**Crystals of space group Fm-3m, calculated density, volume per atom, minimum optical phonon frequency and maximum zone-centre phonon frequency without LO shift**

This memo covers 7 crystals of space group Fm-3m. Their density, volume per atom, minimum optical phonon frequency and maximum zone-centre phonon frequency without LO shift were calculated with UPET 0.3.1 using PET-OMat-S, and the results are tabulated below.

```
crystal    density (g/cm³)  volume per atom (Å³)  min. optical phonon at Γ (cm⁻¹)  max. phonon at Γ, no LO shift (cm⁻¹)
InPb3                 9.86                30.991                               44                                  63.7
TiZn3                 6.76                14.976                              149                                 227.2
Ba2TiSnO6             6.42                13.898                              118                                 709.5
Ba2CoMoO6             6.37                13.698                              116                                 709.7
Ba2NiMoO6             6.43                13.569                              119                                 733.0
MnPd6O8               7.53                12.080                             -254                                 477.6
Sc2MnFeO6             4.66                10.583                             -368                                 796.4
```

There is a general tendency for the density to be lower where the maximum zone-centre phonon frequency without LO shift is higher. This does not hold for every pair. Ba2NiMoO6 has the higher maximum zone-centre phonon frequency without LO shift (733.0 cm⁻¹ against 709.5 cm⁻¹ for Ba2TiSnO6), yet its density is higher: 6.43 g/cm³ against 6.42 g/cm³.

The phonon table reports imaginary frequencies as negative numbers. A structure showing such a value is not stable in the form considered.